Calculations with r2SCAN+rVV10 in VASP 6.6.1 give the densities of states near the Fermi level shown here. The set holds 12 crystals of space group R3m. Structure relaxation was done separately, with PBE+D3(BJ). The formula fixes the mean atomic mass. It is not an output of the calculations.

| crystal | mean atomic mass (u) | DOS within 0.2 eV of the Fermi level (states/eV per atom) |
|---|---|---|
| SiPbAs2 | 96.28 | 0.09 |
| Hg2AsBr | 139.00 | 0.13 |
| Ga2B3PN4 | 25.89 | 0.14 |
| CdGeP2 | 61.75 | 0.22 |
| VSiBC | 25.46 | 0.38 |
| ScNbPSe2 | 65.36 | 0.41 |
| ScNbPS2 | 46.59 | 0.44 |
| ReMoSe2S2 | 84.04 | 0.51 |
| Ni2TeS | 69.26 | 0.54 |
| ScNbPTe2 | 84.81 | 0.64 |
| NbS2 | 52.34 | 0.83 |
| ScCuAsCl | 54.72 | 0.85 |

ScCuAsCl has the highest density of states near the Fermi level in the table, at 0.85 states/eV per atom. SiPbAs2 has the lowest density of states near the Fermi level, at 0.09 states/eV per atom. Compare mean atomic mass with density of states near the Fermi level. No clear pattern emerges in this table. A mean density of states near the Fermi level of 0.58 states/eV per atom holds for the 4 crystals that contain scandium. The remaining crystals average 0.35 states/eV per atom.